For 9 point defects in crystals that contain arsenic, the maximum gap near the Fermi level and defect formation energy were calculated with PBEsol using Quantum ESPRESSO 7.5, and the results are given below.

| crystal | crystal structure | defect | max. gap near the Fermi level (eV) | defect formation energy (eV) |
|---|---|---|---|---|
| AlGa2AsP2 | Cm | P-on-As antisite, cell of 36 atoms | 1.39 | -0.2 |
| Al2AsP | R3m | H interstitial, cell of 29 atoms | 1.07 | 1.8 |
| RbMg4ScAs4 | P2/m | Sc interstitial, cell of 31 atoms | 0.30 | 0.8 |
| Al2SbAs | Cm | As-on-Sb antisite (site 3 of 3), cell of 24 atoms | 0.75 | -0.7 |
| Al5As2P3 | R3m | P vacancy (site 3 of 3), cell of 29 atoms | 0.49 | 4.0 |
| AlGaSbAs | R3m | Al vacancy, cell of 27 atoms | 0.38 | 2.8 |
| Ga2InAs2P | Imm2 | Ga-on-P antisite, cell of 30 atoms | 0.22 | 2.0 |
| Al2GaAsP2 | Imm2 | O interstitial, cell of 31 atoms | 1.44 | -2.0 |
| Ga2AsP | P3m1 | As-on-P antisite (site 3 of 3), cell of 36 atoms | 0.89 | 0.2 |

Among the listed crystals, the defect formation energy of the P vacancy in Al5As2P3 is highest and that of the O interstitial in Al2GaAsP2 is lowest, with 4.0 eV and -2.0 eV respectively. In general, a larger maximum gap near the Fermi level goes with a lower defect formation energy in this table, although the relation does not hold for every pair. Against this tendency, the defect formation energy of the H interstitial in Al2AsP (1.8 eV) is higher than that of the As-on-Sb antisite in Al2SbAs (-0.7 eV), even though the maximum gap near the Fermi level of the H interstitial in Al2AsP (1.07 eV) is larger than that of the As-on-Sb antisite in Al2SbAs (0.75 eV).